### Computed outward shift of the neighbours and defect formation energy for palladium vacancies

Calculated values of the outward shift of the neighbours and defect formation energy are reported here for 16 palladium vacancies. All calculations used SevenNet-l3i5 as implemented in SevenNet 0.13.0.

| crystal | crystal structure | defect | mean outward shift of neighbours (Å) | defect formation energy (eV) |
|---|---|---|---|---|
| Sr2PdO3 | Immm | Pd vacancy, +3.6% biaxial strain in the (001) plane, cell of 29 atoms | 0.19 | 1.283 |
| K2PdC2 | P-3m1 | Pd vacancy, cell of 29 atoms | 0.03 | 1.682 |
| FePd | R-3m | Pd vacancy, cell of 31 atoms | 0.02 | 1.412 |
| HfPd2 | I4/mmm | Pd vacancy, +2.4% biaxial strain in the (001) plane, cell of 26 atoms | −0.01 | 1.854 |
| PdTe | NiAs type | Pd vacancy, cell of 31 atoms | −0.02 | −0.466 |
| Y3Pd4 | R-3 | Pd vacancy (site 1 of 3), cell of 27 atoms | −0.03 | 1.442 |
| PdPt | P4/mmm | Pd vacancy, cell of 31 atoms | −0.03 | 0.797 |
| CaPd2 | cubic Laves | Pd vacancy, cell of 23 atoms | −0.04 | 1.552 |
| FeNi4Pd2Pt | P4mm | Pd vacancy, cell of 31 atoms | −0.06 | 0.887 |
| Cu4Pd | I4/m | Pd vacancy, cell of 29 atoms | −0.06 | 1.630 |
| PdSi | Pnma | Pd vacancy, cell of 31 atoms | −0.07 | 2.019 |
| AgPd2Sn2 | P3m1 | Pd vacancy (next to 3 Ag, 3 Pd and 5 Sn), cell of 29 atoms | −0.10 | 0.842 |
| LaGa6Pd | P4/mmm | Pd vacancy, cell of 31 atoms | −0.12 | 1.707 |
| PdRuSi4 | R-3m | Pd vacancy, cell of 23 atoms | −0.13 | 1.671 |
| Fe2PdPt | I4/mmm | Pd vacancy, cell of 31 atoms | −0.13 | 1.940 |
| LaPd2Ge2 | I4/mmm | Pd vacancy, cell of 24 atoms | −0.18 | 1.327 |

For these crystals, defect formation energy and outward shift of the neighbours vary largely independently of one another. The Pd vacancy in K2PdC2 (defect formation energy 1.682 eV, outward shift of the neighbours 0.03 Å) and the Pd vacancy in PdRuSi4 (defect formation energy 1.671 eV, outward shift of the neighbours −0.13 Å) are nearly matched in the first property and distinct in the second. Among the crystals listed, the Pd vacancy in Sr2PdO3 has the largest outward shift of the neighbours (0.19 Å) and the Pd vacancy in LaPd2Ge2 the smallest (−0.18 Å).

The defect energies refer to neutral defects and to atoms exchanged with the pure elements.